We consider 10 crystals that contain zinc. Their band gaps were calculated at the HSE03 level with the unnamed plane-wave code and are listed in the table. Relaxation of the crystal structures had been carried out earlier, with PBEsol. Only the mean atomic mass is not a computed quantity here, as it is determined by the formula.

| crystal | band gap (eV) | mean atomic mass (u) |
|---|---|---|
| Mg5Zn2O7 (C2/m) | 4.357 | 26.0 |
| MgZnO2 (P-4m2) | 3.456 | 30.4 |
| Mg2Zn3CdO6 (R3) | 2.710 | 37.8 |
| ZnCuO2 (P-4m2) | 0.000 | 40.2 |
| MgZnCdO3 (P3m1) | 1.799 | 41.7 |
| MgZnCdO3 (Cm) | 2.191 | 41.7 |
| ZnCdO2 (Pmn2_1) | 1.407 | 52.4 |
| Zn4TeSe2S (P3m1) | 1.244 | 72.4 |
| ZnCdHg4Se6 (Cm) | 0.313 | 121.2 |
| ZnCdHg4Te6 (Cm) | 0.430 | 145.5 |

Of all entries, Mg5Zn2O7 shows the largest band gap and ZnCuO2 the smallest, at 4.357 eV and 0.000 eV respectively. As a rule, though not without exceptions, the crystals with the higher mean atomic masses show the smaller band gaps. An example that departs from the trend is ZnCdO2. Its mean atomic mass of 52.4 u lies above the 40.2 u of ZnCuO2, yet its band gap is larger: 1.407 eV against 0.000 eV. The 5 crystals that contain magnesium have a mean band gap of 2.903 eV, the others one of 0.679 eV.

Whether each of these crystals can actually be made is not shown by such calculations. Some of them are known only on paper.